**Computed densities of states near the Fermi level for crystals that contain carbon**

I computed the densities of states near the Fermi level of 9 crystals that contain carbon at the PBE+D3(BJ) level with Quantum ESPRESSO, and the table below summarizes the values. I derived the mean atomic mass from the chemical formula, not from the calculations.

```
crystal           mean atomic mass (u)  DOS within 0.2 eV of the Fermi level (states/eV per atom)
SnC7 (P-6m2)                     25.35                                                       0.10
Si5Ge2C3 (I-4m2)                 32.17                                                       0.21
As2TeC2 (P-3m1)                  60.29                                                       0.23
Au4C3 (R-3m)                    117.70                                                       0.43
Si5C3 (R3m)                      22.06                                                       0.29
CuSe2C2N2 (P-1)                  39.07                                                       0.33
CuC2S2N2 (P-1)                   25.67                                                       0.24
SiC (WC type)                    20.05                                                       0.29
Al4SnC2 (R3m)                    35.81                                                       0.22
```

I could not identify a clear trend linking the densities of states near the Fermi level to the mean atomic masses in this set. The lowest density of states near the Fermi level in this set is that of SnC7 (0.10 states/eV per atom), and the highest is that of Au4C3 (0.43 states/eV per atom).